Calculated mean nearest-neighbour distance, Debye temperature, elastic constant C13 and elastic constant C12 for crystals that contain lithium

This table contains calculated values of the mean nearest-neighbour distance, Debye temperature, elastic constant C13 and elastic constant C12 for 19 crystals that contain lithium. The calculations were made with MACE-MPA-0+D3(BJ) in MACE 0.3.16.

| crystal | structure | mean nearest-neighbour distance (Å) | elastic Debye temperature (K) | C13 (GPa) | C12 (GPa) |
|---|---|---|---|---|---|
| LiGaSe2 | I-42d | 2.444 | 247.58 | 36.61 | 28.1 |
| Li2TaAsO6 | R3 | 1.914 | 445.28 | 17.29 | 99.7 |
| Li4Ga3InSe8 | R3m | 2.409 | 208.97 | 21.55 | 29.4 |
| Li2NbVO6 | R-3 | 1.919 | 705.73 | 97.51 | 71.1 |
| Li2TaSbO6 | R3 | 1.986 | 374.90 | 20.43 | 84.3 |
| LiMg2AlSe4 | I-42m | 2.456 | 268.69 | 40.60 | 36.8 |
| SrLi4N2 | I4_1/amd | 2.026 | 456.68 | 29.76 | 13.8 |
| LiInS2 | R-3m | 2.624 | 395.10 | 32.80 | 47.1 |
| Li2NbBiO6 | R-3 | 1.989 | 501.42 | 91.09 | 70.0 |
| Li2TaNbO6 | R-3 | 1.984 | 603.19 | 98.94 | 61.6 |
| Li2PtH4 | I4/mmm | 1.811 | 275.14 | 16.55 | −1.7 |
| LiInO2 | R-3m | 2.211 | 444.74 | 44.19 | 85.8 |
| BaLi2Ta2O7 | I4/mmm | 2.060 | 442.43 | 72.94 | 149.5 |
| Li2MgO2 | P-3m1 | 1.967 | 892.52 | 58.82 | 73.7 |
| LiTaNbAgO6 | R3 | 1.988 | 432.56 | 84.88 | 93.0 |
| Li8SnO6 | P6_3cm | 1.950 | 595.52 | 51.60 | 62.0 |
| Li2HfTeO6 | R3 | 1.962 | 560.66 | 91.55 | 43.4 |
| Li4GaIn3Se8 | R3m | 2.458 | 200.03 | 21.05 | 32.0 |
| NaLiIn2Se4 | I-4 | 2.586 | 169.36 | 32.45 | 26.7 |

A tendency is seen for the mean nearest-neighbour distance to be smaller in crystals whose Debye temperature is higher. Li2NbBiO6 does not follow this tendency. Compared with Li2PtH4, it has the higher Debye temperature (501.42 K against 275.14 K), but the larger mean nearest-neighbour distance (1.989 Å against 1.811 Å). The mean Debye temperature is 218.93 K for the 5 crystals that contain selenium and 508.99 K for all others in the table.